A survey of elastic constant C13, band gap and elastic constant C44 in crystals of three elements

For 9 crystals of three elements, we collect here the elastic constant C13, band gap and elastic constant C44 as calculated with LDA using SIESTA.

<table>
<tr><th>crystal</th><th>C13 (GPa)</th><th>band gap (eV)</th><th>C44 (GPa)</th></tr>
<tr><td>TaMoS4 (P-6m2)</td><td>11.9</td><td>0.00</td><td>17.80</td></tr>
<tr><td>ZrTiSe4 (P-3m1)</td><td>17.6</td><td>0.00</td><td>20.09</td></tr>
<tr><td>KLiSe (P4/nmm)</td><td>22.1</td><td>2.71</td><td>15.42</td></tr>
<tr><td>Ba4Sb2O (I4/mmm)</td><td>25.0</td><td>0.66</td><td>17.09</td></tr>
<tr><td>BaLi2S2 (P-3m1)</td><td>30.2</td><td>2.64</td><td>33.68</td></tr>
<tr><td>ReTeS (R3m)</td><td>41.6</td><td>0.00</td><td>10.09</td></tr>
<tr><td>Cd2HgF6 (P-3m1)</td><td>116.6</td><td>1.98</td><td>42.26</td></tr>
<tr><td>B2PN (P-4m2)</td><td>119.8</td><td>0.43</td><td>258.45</td></tr>
<tr><td>ZrMoN2 (P-3m1)</td><td>197.8</td><td>0.00</td><td>244.87</td></tr>
</table>

Within this table, the elastic constant C44 and the band gap show no clear relation to each other.